Results for crystals that contain silicon: band gap and shear modulus

Below are band gap and shear modulus of 6 crystals that contain silicon. All values come from PBE calculations run in VASP.

```
crystal,structure,band gap (eV),shear modulus (GPa)
Si5GeN8,R-3m,2.4,232
SiPbC2,R3m,0.6,92
Si2GeSnO8,Immm,2.1,133
Si4GeSn,Imm2,0.3,50
TaMoSi2,R-3m,0.0,41
Nb2Si,antifluorite,0.0,23
```

Crystals that contain germanium, 3 in all, show a mean band gap of 1.6 eV. For the others the mean is 0.2 eV. Crystals with a larger band gap mostly have a higher shear modulus.